Listed here are 7 crystals of space group P4/mmm together with their density, volume per atom and maximum atomic spin moment, which were computed with PBE using VASP.

```
crystal     density (g/cm³)  volume per atom (Å³)  max. spin moment of an atom (μB)
CdNiO2                  7.2                  11.7                              1.42
Ba2VMoO6                6.6                  12.9                              1.02
Sr3Ru2SnO9              6.2                  13.0                              1.42
Fe3Pt2                 13.6                  13.6                              2.99
Ba2NbCoO6               6.3                  13.7                              2.38
MnFePd2                 9.3                  14.5                              3.75
Mn2AuGe                10.1                  15.7                              3.55
```

- Among the entries, Mn2AuGe has the largest volume per atom at 15.7 Å³, while CdNiO2 has the smallest, at 11.7 Å³.
- There is a general tendency for the maximum atomic spin moment to be larger in crystals whose volume per atom is larger.
- The tendency does not hold for every pair. Ba2VMoO6 has the larger volume per atom (12.9 Å³ against 11.7 Å³ for CdNiO2), yet its maximum atomic spin moment of 1.02 μB is smaller than that of CdNiO2, at 1.42 μB.